Maximum zone-centre phonon frequency without LO shift, formation energy and mean nearest-neighbour distance across a set of crystals of space group I-42m

For this exercise we calculated the maximum zone-centre phonon frequency without LO shift, formation energy and mean nearest-neighbour distance of 11 crystals of space group I-42m with r2SCAN, using GPAW, and collected the results in the table. The mean atomic mass in the table is not a result of the calculations. It follows from the formula alone. These results do not establish that each crystal can be made. Some of the structures here exist only on paper.

```
crystal     mean atomic mass (u)  max. phonon at Γ, no LO shift (cm⁻¹)  formation energy (eV/atom)  mean nearest-neighbour distance (Å)
Na2CdSiS4                   39.3                                 525.4                       -1.05                                 2.34
ZnCu2GeSe4                  72.6                                 267.6                       -0.44                                 2.41
Cu2ZnSnSe4                  78.4                                 227.2                       -0.47                                 2.44
NaMg2AlSe4                  51.8                                 360.6                       -1.33                                 2.49
CdCu2SiTe4                  97.2                                 352.2                       -0.24                                 2.59
AlGaIn2Se4                  80.3                                 375.9                       -0.69                                 2.60
InCd2AuSe4                 106.6                                 205.5                       -0.56                                 2.62
AlCd2CuTe4                 103.2                                 296.6                       -0.49                                 2.67
AlCd2AuTe4                 119.9                                 296.0                       -0.46                                 2.70
NaAlCd2Te4                  98.1                                 307.9                       -0.68                                 2.73
AlGaIn2Te4                 104.6                                 317.1                       -0.41                                 2.83
```

- Of the crystals in the table, AlGaIn2Te4 has the largest mean nearest-neighbour distance, 2.83 Å, and Na2CdSiS4 has the smallest, 2.34 Å.
- In most cases, the crystal with the larger mean nearest-neighbour distance also has the higher mean atomic mass.
- NaAlCd2Te4 and InCd2AuSe4 go against this. The mean nearest-neighbour distance is larger for NaAlCd2Te4 (2.73 Å) than for InCd2AuSe4 (2.62 Å), whereas the mean atomic mass of NaAlCd2Te4, 98.1 u, is lower than that of InCd2AuSe4, 106.6 u.